### Table of calculated lattice parameter a and density: crystals of space group I-4

This table gives calculated values, not measured ones: the lattice parameter a and density of 6 crystals of space group I-4, obtained with TPSSh in VASP 6.6.1.

\begin{tabular}{lrr}
\hline
crystal & a (Å) & density (g/cm³) \\
\hline
GeSnS4 & 5.8437 & 3.32 \\
CaMgInAgSe4 & 6.3451 & 4.22 \\
BeCdSi2As4 & 5.6048 & 4.61 \\
NaGa2AgTe4 & 6.6835 & 4.95 \\
ZnCu2GeSe4 & 5.6169 & 5.50 \\
ZnCu2GeTe4 & 6.0198 & 5.94 \\
\hline
\end{tabular}

The density ranges from 3.32 g/cm³ for GeSnS4 to 5.94 g/cm³ for ZnCu2GeTe4. The lattice parameter a does not follow the density in any clear way here.